### Tabulated density, formation energy and volume per atom of crystals of space group R3m

For 8 crystals of space group R3m, the density, formation energy and volume per atom were calculated with PBEsol in VASP 6.6.1. The values are collected in the following table.

| crystal | density (g/cm³) | formation energy (eV/atom) | volume per atom (Å³) |
|---|---|---|---|
| In3Au2Bi | 10.6 | −0.174 | 24.659 |
| Al5BiSb4 | 4.6 | −0.064 | 29.837 |
| Ga6InSb5P2 | 5.3 | −0.113 | 26.879 |
| BaHfN2 | 7.4 | −1.072 | 19.368 |
| AlSiP | 2.3 | −0.331 | 20.420 |
| ZrHf4CN4 | 12.5 | −1.811 | 11.607 |
| NiSe | 7.5 | −0.340 | 15.322 |
| SiGe6Sn3 | 5.2 | 0.063 | 25.956 |

Crystals with a larger volume per atom tend to have a higher formation energy as well. The trend does not hold for Al5BiSb4 and SiGe6Sn3. Although the volume per atom of Al5BiSb4 is larger, at 29.837 Å³ compared with 25.956 Å³, its formation energy is lower: −0.064 eV/atom against 0.063 eV/atom. Of all entries, SiGe6Sn3 shows the highest formation energy and ZrHf4CN4 the lowest, with values of 0.063 eV/atom and −1.811 eV/atom.